**Calculated band gap and formation energy of crystals of space group I-4**

The following table covers 10 crystals of space group I-4. Their band gap and formation energy are not measured values but results of PBEsol calculations that I carried out with VASP.

```json
[
  {"crystal": "TiZnCu2S4", "band gap (eV)": 0.715, "formation energy (eV/atom)": -0.765},
  {"crystal": "ZnCu2GeTe4", "band gap (eV)": 0.000, "formation energy (eV/atom)": -0.143},
  {"crystal": "AlTlHgTe4", "band gap (eV)": 0.164, "formation energy (eV/atom)": -0.210},
  {"crystal": "ZrHfTiSiS8", "band gap (eV)": 0.521, "formation energy (eV/atom)": -1.153},
  {"crystal": "ZrHf5N8", "band gap (eV)": 1.634, "formation energy (eV/atom)": -1.552},
  {"crystal": "ZnHgSiSe4", "band gap (eV)": 1.021, "formation energy (eV/atom)": -0.413},
  {"crystal": "HfSi4GeN8", "band gap (eV)": 2.492, "formation energy (eV/atom)": -1.010},
  {"crystal": "ZrHfNbGeO8", "band gap (eV)": 0.000, "formation energy (eV/atom)": -2.878},
  {"crystal": "ZnHgSiS4", "band gap (eV)": 1.648, "formation energy (eV/atom)": -0.556},
  {"crystal": "SrZrOsPbO6", "band gap (eV)": 0.000, "formation energy (eV/atom)": -2.194}
]
```

The formation energy is highest for ZnCu2GeTe4 and lowest for ZrHfNbGeO8, with values of −0.143 eV/atom and −2.878 eV/atom. No clear trend links the band gaps in the table to the formation energies. Averaged over the 4 crystals that contain zirconium, the formation energy is −1.944 eV/atom. For the rest of the table, the mean is −0.516 eV/atom.